Listed: electron affinity, ionisation energy and minimum direct gap of 13 films that contain aluminium, computed with PBE+D3(BJ) in VASP. The geometries used here come from an earlier relaxation with PBE.

```
crystal            crystal structure                     film  electron affinity (eV)  ionisation energy (eV)  minimum direct gap (eV)
AlInO3(001)                     C2/m                   11.7 Å                    5.43                    6.32                    0.906
Al3Ga2As3P2(100)                Imm2                    6.0 Å                    4.94                    5.35                    0.676
AlIn2SbAs2(11-20)               P3m1                    6.6 Å                    4.49                    5.00                    0.582
AlGa2P3(010)                    Imm2                   11.7 Å                    4.32                    5.50                    1.774
Al2InSbP2(010)                     –  12 Å, Sb at the surface                    4.12                    4.44                    0.873
AlGa2As3(11-20)                 P3m1                    8.1 Å                    3.99                    5.10                    1.310
AlGa2SbAs2(100)                I-4m2                    8.4 Å                    3.98                    4.77                    0.788
Al2InP3(100)                  Cmc2_1                   12.0 Å                    3.93                    5.72                    2.136
AlGa2Sb2As(010)                 Imm2                    8.6 Å                    3.91                    4.66                    0.779
Al4SiC2(11-20)                     –   7 Å, Si at the surface                    3.85                    4.15                    0.565
Al5As2P3(11-20)                  R3m                    4.0 Å                    3.74                    5.86                    2.201
Al4InAs2P3(010)                   Cm                    4.0 Å                    3.68                    5.72                    2.150
LiAlO2(001)                 P4_12_12                    4.7 Å                    2.56                    6.06                    3.499
```

A tendency is seen: as the minimum direct gap rises, the ionisation energy mostly rises with it. Against this trend, the ionisation energy of Al4InAs2P3(010) (5.72 eV) is lower than that of AlInO3(001) (6.32 eV), even though the minimum direct gap of Al4InAs2P3(010) (2.150 eV) is larger than that of AlInO3(001) (0.906 eV). A mean minimum direct gap of 0.756 eV is found for the 4 crystals that contain antimony, against 1.691 eV for the rest.